# Films with (10-10) faces: work function and mean nearest-neighbour distance

We report here the work function and mean nearest-neighbour distance of 8 films with (10-10) faces, as calculated at the PBEsol level in GPAW 26.7.0.

```
crystal            crystal structure    film  work function (eV)  mean nearest-neighbour distance (Å)
AuS(10-10)                  wurtzite   9.9 Å                5.65                                 2.37
CrTe(10-10)                NiAs type   7.0 Å                4.53                                 2.74
Na2Li4InSb(10-10)               R-3m   6.9 Å                3.13                                 2.83
Al2Cu(10-10)               CdI2 type   7.4 Å                4.15                                 2.47
LuY(10-10)                      R-3m   7.0 Å                3.21                                 3.28
Sc(10-10)                        hcp   5.7 Å                3.50                                 3.03
WN(10-10)                   wurtzite  10.0 Å                4.89                                 1.98
AlGa(10-10)                     R-3m   8.3 Å                4.15                                 2.76
```

At 3.28 Å, the mean nearest-neighbour distance of LuY(10-10) is the largest in the set. The smallest value, 1.98 Å, belongs to WN(10-10). In general, the work function tends to be smaller where the mean nearest-neighbour distance is larger. This tendency is not without exceptions. AuS(10-10) has a larger mean nearest-neighbour distance than WN(10-10) (2.37 Å against 1.98 Å), yet its work function is larger (5.65 eV against 4.89 eV).